Calculations with G0W0@LDA in ABINIT gave the minimum direct gaps listed here for 15 crystals that contain sulfur. The crystal structures were relaxed beforehand with PBE+D3(BJ). Mean atomic masses come from the formulas, not from the calculations.

| crystal | structure | mean atomic mass (u) | minimum direct gap (eV) |
|---|---|---|---|
| Zr2SeS3 | P3m1 | 60 | 1.65 |
| SnS2 | P6_3mc | 61 | 2.22 |
| InS | C2/m | 73 | 1.97 |
| Sn2Se3S | Pm | 84 | 1.06 |
| WMoTeS3 | P3m1 | 84 | 1.62 |
| MoSeS | P-3m1 | 69 | 1.99 |
| ZrHfS4 | P-3m1 | 66 | 2.46 |
| HfSnSe3S | P3m1 | 94 | 1.63 |
| SnS2 | I-42d | 61 | 2.62 |
| SiS2 | Ibam | 31 | 4.68 |
| HfPtS4 | P2/m | 84 | 1.38 |
| Hf2Se3S | P3m1 | 104 | 1.79 |
| Mo2TeS3 | P3m1 | 69 | 1.35 |
| GaInS2 | R3m | 62 | 1.84 |
| ZrSnS4 | P-3m1 | 56 | 2.40 |

Crystals with a higher mean atomic mass mostly have a smaller minimum direct gap. Compare Hf2Se3S and Mo2TeS3: the mean atomic mass is 104 u for Hf2Se3S and 69 u for Mo2TeS3, while the minimum direct gap is 1.79 eV and 1.35 eV. So the crystal with the higher mean atomic mass here has the larger minimum direct gap. At 4.68 eV, the minimum direct gap of SiS2 is the largest in the table. The smallest is that of Sn2Se3S, at 1.06 eV.